Calculations with r2SCAN in GPAW supply the Fermi velocities of 14 crystals that contain zirconium, and the table collects the results. While the other values are calculated, the mean atomic mass simply follows from the chemical formula of each crystal.

```json
[
  {"crystal": "ZrMoSiGe", "structure": "Pmmm", "mean Fermi velocity (×10⁵ m/s)": 5.80, "mean atomic mass (u)": 71.97},
  {"crystal": "ZrAlCu2", "structure": "Heusler", "mean Fermi velocity (×10⁵ m/s)": 7.59, "mean atomic mass (u)": 61.32},
  {"crystal": "ZrNbC2", "structure": "P4/mmm", "mean Fermi velocity (×10⁵ m/s)": 7.16, "mean atomic mass (u)": 52.04},
  {"crystal": "ZrTaC2", "structure": "R-3m", "mean Fermi velocity (×10⁵ m/s)": 7.68, "mean atomic mass (u)": 74.05},
  {"crystal": "MgZr", "structure": "R-3m", "mean Fermi velocity (×10⁵ m/s)": 4.47, "mean atomic mass (u)": 57.76},
  {"crystal": "LiZr", "structure": "P4/nmm", "mean Fermi velocity (×10⁵ m/s)": 2.98, "mean atomic mass (u)": 49.08},
  {"crystal": "ZrTi2", "structure": "P-6m2", "mean Fermi velocity (×10⁵ m/s)": 2.40, "mean atomic mass (u)": 62.32},
  {"crystal": "ZrWSi2", "structure": "Pmmm", "mean Fermi velocity (×10⁵ m/s)": 5.86, "mean atomic mass (u)": 82.81},
  {"crystal": "ZrMoC2", "structure": "P4/mmm", "mean Fermi velocity (×10⁵ m/s)": 6.44, "mean atomic mass (u)": 52.80},
  {"crystal": "ZrCu", "structure": "CsCl type", "mean Fermi velocity (×10⁵ m/s)": 2.93, "mean atomic mass (u)": 77.39},
  {"crystal": "ZrS", "structure": "zinc blende", "mean Fermi velocity (×10⁵ m/s)": 3.61, "mean atomic mass (u)": 61.64},
  {"crystal": "ZrVC2", "structure": "R3m", "mean Fermi velocity (×10⁵ m/s)": 2.83, "mean atomic mass (u)": 41.55},
  {"crystal": "ZrSiSnC", "structure": "Pmm2", "mean Fermi velocity (×10⁵ m/s)": 3.92, "mean atomic mass (u)": 62.51},
  {"crystal": "ZrTiCN", "structure": "R3m", "mean Fermi velocity (×10⁵ m/s)": 6.79, "mean atomic mass (u)": 41.28}
]
```

Of all the crystals in the table, ZrTaC2 has the highest Fermi velocity, at 7.68 ×10⁵ m/s, whereas ZrTi2 has the lowest Fermi velocity, at 2.40 ×10⁵ m/s. In this table, the mean atomic mass and the Fermi velocity show no clear relation to each other. ZrAlCu2 and ZrTi2 have nearly the same mean atomic mass, 61.32 u and 62.32 u, yet their Fermi velocity differs clearly, at 7.59 ×10⁵ m/s and 2.40 ×10⁵ m/s respectively.